**Results for crystals that contain indium (elastic constant C33 and elastic constant C11)**

I calculated the elastic constant C33 and elastic constant C11 of 13 crystals that contain indium with SevenNet-0, using SevenNet, and the values are collected in the table below. Keep in mind that the mean atomic mass is not a computed result. It is fixed by the composition.

```
crystal    structure  C33 (GPa)  mean atomic mass (u)  C11 (GPa)
GaInS3           R3c       22.3                    56         65
La3ScIn4        I4mm       63.4                   115         59
In2PTe          R-3m       72.4                    97         77
GaIn2As2P      I-4m2       77.9                    80         87
ScInSe3     P6_3/mmc       94.8                    79         68
Y2AlInO6          R3      138.2                    42        265
ScInO3          P3m1      162.6                    42        226
InCoCu          P3m1      186.3                    79        232
GaInBi2O6      P-6m2      189.6                    70        171
La2AlInO6        R-3      246.6                    52        241
Sc2GaInN4     P4/mmm      340.2                    41        333
ZrInCN        P4/mmm      420.9                    58        343
AlInCu2O4       R-3m      451.2                    42        165
```

The spread in elastic constant C11 is set by ZrInCN, at 343 GPa, and La3ScIn4, at 59 GPa. I see a general trend: a higher elastic constant C11 usually comes with a higher elastic constant C33. Compare Y2AlInO6 with AlInCu2O4. The elastic constant C11 of Y2AlInO6 is 265 GPa, that of AlInCu2O4 165 GPa, but the elastic constant C33 of Y2AlInO6, 138.2 GPa, is lower than that of AlInCu2O4, 451.2 GPa.